# Results for point defects in crystals that contain molybdenum: change in volume per atom and density of states near the Fermi level

This section reports calculated values of the change in volume per atom and density of states near the Fermi level for 12 point defects in crystals that contain molybdenum. All calculations were carried out in VASP at the PBEsol level.

```
crystal      crystal structure                      defect  change in volume (%)  DOS within 0.4 eV of the Fermi level (states/eV per atom)
HfMoN2                     P-6                    11.1% Zr                  0.11                                                       0.20
Mo5SiB2                 I4/mcm  Ge-doped, cell of 32 atoms                  0.51                                                       0.62
TaMoCN                    P3m1                    16.7% Sb                  4.32                                                       0.36
TaAl5CuMo               P4/mmm  Ge-doped, cell of 32 atoms                 −0.29                                                       0.31
MoSiC2                     R3m  In-doped, cell of 28 atoms                  2.96                                                       0.44
HfMoSi                    Pnma                    12.5% Al                  0.82                                                       0.39
Ta3W4Mo                   Pmm2                    8.33% Nb                 −0.02                                                       0.77
Ti3Mo3Si2C4               P3m1                    11.1% Hf                  1.17                                                       0.47
MoAs2                     C2/m                      25% Ta                  1.78                                                       0.42
WMoSi2Ge2                 P4mm   V-doped, cell of 24 atoms                 −0.63                                                       0.23
TaWMo2N4                  P3m1                     6.25% B                  0.65                                                       0.33
WMo                  CsCl type                    12.5% Nb                  0.56                                                       0.53
```

No clear relation between change in volume per atom and density of states near the Fermi level can be seen in this table. The 3 crystals that contain carbon have a mean change in volume per atom of 2.82 %, compared with 0.39 % for the remaining ones. The largest change in volume per atom in the table belongs to TaMoCN with 16.7% Sb (4.32 %), whereas the smallest change in volume per atom is found for V-doped WMoSi2Ge2 (−0.63 %).